The 20 crystals that contain boron considered here were each calculated with SevenNet-l3i5, using SevenNet, and their maximum zone-centre phonon frequency without LO shift and elastic constant C12 are collected in the table.

| crystal | max. phonon at Γ, no LO shift (cm⁻¹) | C12 (GPa) |
|---|---|---|
| Au2BC2 (I4/mmm) | 1367.70 | 152.36 |
| Nb2BC (R-3m) | 696.46 | 175.59 |
| LiSiBS4 (I-4) | 610.23 | 17.19 |
| TiMo2B6 (R-3m) | 822.25 | 245.04 |
| AlB6Sb7 (R3) | 524.49 | 42.47 |
| CrFeB2 (I4_1md) | 756.54 | 231.70 |
| Al2PbB2O7 (R32) | 1226.40 | 60.71 |
| CaSiB12 (P4/mmm) | 1270.29 | 52.32 |
| RbZn2BO3F2 (R32) | 1227.82 | 39.55 |
| AlBSbAs (R3m) | 573.54 | 40.85 |
| InBN2 (R3m) | 1144.05 | 270.77 |
| BaSiB12 (P4/mmm) | 1193.01 | 57.38 |
| KBe2BH2O3 (R32) | 2060.40 | 65.16 |
| KSiB12 (P4/mmm) | 1290.19 | 55.05 |
| Cr3B2 (P4/mbm) | 716.20 | 216.47 |
| Sc2BN3 (P-3m1) | 707.69 | 323.17 |
| ZnPd6BBi (P-6) | 424.54 | 140.74 |
| Al2GaB2N5 (R3m) | 1103.56 | 404.33 |
| ScBN2 (R3m) | 1026.32 | 172.13 |
| LiBS2 (P3m1) | 830.85 | 91.32 |

- With an elastic constant C12 of 404.33 GPa, Al2GaB2N5 stands at the top of the set. LiSiBS4 stands at the bottom, with 17.19 GPa.
- Within this set, the elastic constant C12 offers no reliable guide to the maximum zone-centre phonon frequency without LO shift.
- Taking separately the 4 crystals that contain nitrogen, one finds a mean elastic constant C12 of 292.60 GPa for them and of 105.24 GPa for the rest.